# Computed values of refractive index and mean nearest-neighbour distance for crystals that contain sodium

This table holds calculated refractive index and mean nearest-neighbour distance for 8 crystals that contain sodium. I ran the calculations in Quantum ESPRESSO at the PBE+D3(BJ) level.

| crystal | structure | long-wavelength refractive index | mean nearest-neighbour distance (Å) |
|---|---|---|---|
| NaHO | P2_1/m | 1.6 | 1.43 |
| Na2MgF4 | I4/mmm | 1.4 | 2.02 |
| NaF | rock salt | 1.4 | 2.32 |
| NaH | rock salt | 1.8 | 2.36 |
| NaCl | rock salt | 1.6 | 2.79 |
| NaI | P6_3/mmc | 1.7 | 3.09 |
| NaI | Cmmm | 1.9 | 3.15 |
| NaI | rock salt | 1.9 | 3.18 |

In most pairs of crystals, the one with the higher refractive index also has the larger mean nearest-neighbour distance. I note NaHO and NaF as one departure from the rule. The refractive index of NaHO (1.6) is higher than that of NaF (1.4), and still its mean nearest-neighbour distance, 1.43 Å, is smaller than 2.32 Å.